**Films with (0001) faces compared by work function and density of states near the Fermi level**

Each row of the table is one of 11 films with (0001) faces, and the columns give the work function and density of states near the Fermi level. These values were obtained by calculation with PW91 in GPAW 26.7.0. Before these calculations, the crystal structures had been relaxed with a different method, PBE.

| crystal | crystal structure | film | work function (eV) | DOS within 0.2 eV of the Fermi level (states/eV per atom) |
|---|---|---|---|---|
| Sn2Pb3(0001) | – | 15 Å, Sn at the surface | 4.05 | 0.7 |
| Ag(0001) | – | 14 Å, Ag at the surface | 4.47 | 0.3 |
| NiAg2(0001) | – | 14 Å, Ni at the surface | 4.78 | 1.2 |
| Cu(0001) | hcp | 8.4 Å | 4.49 | 0.3 |
| Ge2Pb3(0001) | – | 15 Å, Ge at the surface | 4.45 | 0.6 |
| Cd2Pb3(0001) | – | 15 Å, Cd at the surface | 4.12 | 0.7 |
| Pb(0001) | – | 15 Å, Pb at the surface | 3.85 | 0.7 |
| Cu3Sn(0001) | – | 9 Å, Sn at the surface | 4.47 | 0.3 |
| CrW4(0001) | R-3m | 4.5 Å | 3.90 | 1.3 |
| FeAg2(0001) | – | 14 Å, Fe at the surface | 4.36 | 1.0 |
| Ag2Rh(0001) | – | 14 Å, Rh at the surface | 5.32 | 1.1 |

For work function and density of states near the Fermi level, this table shows no clear relation.